# The work function and density of states near the Fermi level of selected films that contain nitrogen, as calculated

The data set covers 8 films that contain nitrogen. For each of them the work function and density of states near the Fermi level were calculated in CP2K with optB88-vdW, and the results are listed in the table. The calculations start from crystal structures that had previously been relaxed with r2SCAN.

| crystal | crystal structure | film | work function (eV) | DOS within 0.2 eV of the Fermi level (states/eV per atom) |
|---|---|---|---|---|
| Zr2NbCN2(010) | Imm2 | 4.5 Å | 3.05 | 0.44 |
| TaWN2(100) | Imm2 | 5.8 Å | 4.78 | 0.62 |
| ZrHfN2(11-20) | P-6m2 | 4.7 Å | 3.87 | 0.66 |
| TiNbN2(001) | I4_1/amd | 8.6 Å | 3.28 | 0.48 |
| ZrTiN2(010) | C2/m | 7.8 Å | 3.41 | 0.56 |
| TiMoN(110) | I4_1md | 5.9 Å | 3.76 | 0.99 |
| Zr2CN(11-20) | R-3m | 6.5 Å | 3.52 | 0.51 |
| NbN(11-20) | WC type | 7.3 Å | 4.40 | 0.58 |

In general, the work function follows the density of states near the Fermi level: where the density of states near the Fermi level is higher, the work function is usually larger too. One departure from this trend is TiMoN(110): its density of states near the Fermi level of 0.99 states/eV per atom is higher than that of TaWN2(100) (0.62 states/eV per atom), yet its work function, 3.76 eV, is smaller than the 4.78 eV of TaWN2(100).

The 4 crystals that contain zirconium have a mean work function of 3.46 eV, compared with 4.05 eV for the rest. Among the crystals listed, the largest work function belongs to TaWN2(100) (4.78 eV) and the smallest work function to Zr2NbCN2(010) (3.05 eV).